This entry collects ionisation energy, electron affinity and band gap of 13 films that contain gallium, each obtained with PBE in VASP 6.6.1. The geometries were relaxed with PBEsol prior to these calculations.

```
crystal	crystal structure	film	ionisation energy (eV)	electron affinity (eV)	band gap (eV)
GaAlAs2(11-20)	R3m	6.0 Å	5.2	4.915	0.24
Al2GaAs3(100)	I-4m2	6.0 Å	5.2	4.968	0.25
Al2GaSb3(11-20)	P3m1	10.9 Å	4.7	4.226	0.47
GaAs(10-10)	wurtzite	13.8 Å	4.8	4.015	0.83
GaP(110)	zinc blende	13.5 Å	5.3	4.346	0.94
ScAlGaN3(110)	I4mm	4.3 Å	4.1	2.801	1.27
LiGaS2(11-20)	P3m1	15.2 Å	5.8	4.345	1.44
Al2Ga3P4N(11-20)	R3m	7.5 Å	5.6	4.081	1.52
GaInS3(010)	Cc	13.3 Å	6.0	4.365	1.59
GaN(110)	zinc blende	9.6 Å	5.8	4.168	1.60
NbGaO4(010)	Cmmm	13.4 Å	7.2	5.260	1.92
Al2GaP3(11-20)	P3m1	3.9 Å	5.9	3.776	2.09
Li2AlGaO4(010)	C2/m	5.7 Å	6.1	3.061	3.07
```

NbGaO4(010) has the highest ionisation energy in the table (7.2 eV), and ScAlGaN3(110) has the lowest ionisation energy (4.1 eV). A higher ionisation energy generally goes with a larger band gap across these crystals. GaAlAs2(11-20) and ScAlGaN3(110) go against this tendency: GaAlAs2(11-20) has the higher ionisation energy (5.2 eV against 4.1 eV), yet its band gap is smaller (0.24 eV against 1.27 eV).